The table below lists the densities of states near the Fermi level of 13 crystals that contain zinc, calculated with rSCAN in VASP 6.6.1. The structures were taken from an earlier relaxation with PBEsol. The column with the mean atomic mass is derived from the formula and not from any calculation.

| crystal | structure | mean atomic mass (u) | DOS within 0.2 eV of the Fermi level (states/eV per atom) |
|---|---|---|---|
| Zr6ZnNi | Pm-3 | 83.9 | 1.201 |
| ZrTaZnIr | P4mm | 132.4 | 0.762 |
| Sc2ZnAuGe2 | Pmm2 | 82.9 | 0.412 |
| Zn3Pt3As2 | Pmm2 | 116.4 | 0.406 |
| Zn5In3 | P3m1 | 83.9 | 0.359 |
| Zn3Au3As2 | Pmm2 | 117.1 | 0.302 |
| Zn3Au3GeSn | Pm | 122.3 | 0.293 |
| Zn3Pd3GeSn | Pm | 88.3 | 0.269 |
| Zn4CuAs3 | P-6m2 | 68.7 | 0.245 |
| Zr2ZnCuSi4 | P-4m2 | 53.0 | 0.140 |
| Hf2ZnCuSi4 | P-4m2 | 74.8 | 0.136 |
| ZnBe3TeO3 | Pm | 33.5 | 0.077 |
| ZnGeAsP | P3m1 | 61.0 | 0.061 |

Among these crystals, Zr6ZnNi has the highest density of states near the Fermi level, at 1.201 states/eV per atom, and ZnGeAsP the lowest, at 0.061 states/eV per atom. The table shows a tendency for the density of states near the Fermi level to be higher in crystals whose mean atomic mass is higher.

The trend does not hold for Zn3Au3GeSn and Zr6ZnNi. Although the mean atomic mass of Zn3Au3GeSn is higher, at 122.3 u compared with 83.9 u, its density of states near the Fermi level is lower: 0.293 states/eV per atom against 1.201 states/eV per atom. Another counterexample is given by Zn3Au3As2 and Sc2ZnAuGe2. With 117.1 u, the mean atomic mass of Zn3Au3As2 is higher than the 82.9 u of Sc2ZnAuGe2, whereas the density of states near the Fermi level of Zn3Au3As2, 0.302 states/eV per atom, is lower than that of Sc2ZnAuGe2, 0.412 states/eV per atom. Although the mean atomic mass of Zr6ZnNi (83.9 u) is close to that of Sc2ZnAuGe2 (82.9 u), their density of states near the Fermi level differs clearly: 1.201 states/eV per atom against 0.412 states/eV per atom. The mean density of states near the Fermi level is 0.701 states/eV per atom among the 3 crystals that contain zirconium and 0.256 states/eV per atom among the others.